# Computed density of states near the Fermi level and distance to the site's neighbours for a set of gold-doped crystals

We report the density of states near the Fermi level and distance to the site's neighbours of 11 gold-doped crystals. Every value results from a calculation with PBEsol in VASP 6.6.1.

| crystal | crystal structure | defect | DOS within 0.4 eV of the Fermi level (states/eV per atom) | mean distance to neighbours (Å) |
|---|---|---|---|---|
| Pd4Pt2Si3 | Amm2 | Au-doped, cell of 36 atoms | 0.168 | 2.51 |
| Al2CuPt | P4mm | Au-doped, cell of 32 atoms | 0.329 | 2.74 |
| AlAg | R-3m | Au-doped, cell of 32 atoms | 0.337 | 2.84 |
| Al3CoCu | P3m1 | Au-doped, cell of 30 atoms | 0.312 | 2.65 |
| CoNiSi4 | R-3m | Au-doped, cell of 24 atoms | 0.193 | 2.49 |
| NiPd | WC type | Au-doped, cell of 36 atoms | 1.623 | 2.70 |
| Pd6Si2Ge | P-62m | Au-doped, cell of 27 atoms | 0.177 | 2.78 |
| Li2InNi | F-43m | Au-doped, cell of 32 atoms | 0.448 | 2.64 |
| FeRh | CsCl type | Au-doped, cell of 32 atoms | 1.117 | 2.62 |
| TaRuWMo | F-43m | Au-doped, cell of 32 atoms | 0.762 | 2.78 |
| Al6Ag | R-3 | Au-doped, cell of 28 atoms | 0.378 | 2.84 |

The density of states near the Fermi level ranges from 0.168 states/eV per atom for Au-doped Pd4Pt2Si3 to 1.623 states/eV per atom for Au-doped NiPd. The density of states near the Fermi level and the distance to the site's neighbours show no clear relation in this table. For the 3 entries that contain silicon, the average density of states near the Fermi level comes to 0.179 states/eV per atom, while the remaining entries average 0.663 states/eV per atom.